Each row of the table is one of 7 crystals of space group P-4m2. The density and band gap are given for each. The calculations used PBE and were run in VASP.

```
crystal   density (g/cm³)  band gap (eV)
Mg5CdSe6              3.6           1.99
Ga3InN4               6.2           0.74
Ga3InAs4              5.1           0.00
AlBAs2                4.2           0.63
CdHg3Se4              7.0           0.00
Hf2AuSb3             11.1           0.00
Ga3InP4               4.2           1.11
```

The band gap and the density tend to move in opposite directions in this table. A crystal with a larger band gap will most often have a lower density. A few may break the pattern. Not every pair follows the trend. For Ga3InN4 the band gap is 0.74 eV and the density is 6.2 g/cm³. For Ga3InAs4 they are 0.00 eV and 5.1 g/cm³. So Ga3InN4 has the larger band gap, but its density is higher. Take the series Ga3InN4 0.74 eV, Ga3InP4 1.11 eV, Ga3InAs4 0.00 eV. One element is swapped for the next one down its group. The band gap changes, but not in one direction.